Calculated formation energies for crystals that contain tungsten

This page collects the calculated formation energies of 11 crystals that contain tungsten, obtained with r2SCAN+D3(BJ) in GPAW. The mean atomic mass follows from the formula alone and was not calculated.

```
crystal            mean atomic mass (u)  formation energy (eV/atom)
ReWS4 (P-3m1)                        83                       -0.72
ReWTe2S2 (Pmn2_1)                   115                       -0.38
W4Te7Se (Pm)                        142                       -0.17
W4Se5S3 (Cm)                        102                       -0.77
TaW3S8 (P-6m2)                       82                       -1.07
VW2MoS8 (Pmm2)                       64                       -1.04
NbW3Se3S5 (P3m1)                     87                       -0.92
W2Se3S (Pmn2_1)                     106                       -0.72
ZrTaW2Se8 (Pmm2)                    106                       -0.84
W2As2IBr (Pm)                       121                        0.08
Ta2WSe4S2 (P3m1)                    103                       -0.90
```

Where the mean atomic mass is higher, the formation energy is usually higher too. Compare Ta2WSe4S2 and ReWS4: the mean atomic mass of Ta2WSe4S2 is higher (103 u against 83 u), but its formation energy is lower (-0.90 eV/atom against -0.72 eV/atom). The 8 crystals that contain sulfur have a mean formation energy of -0.82 eV/atom, the others one of -0.31 eV/atom.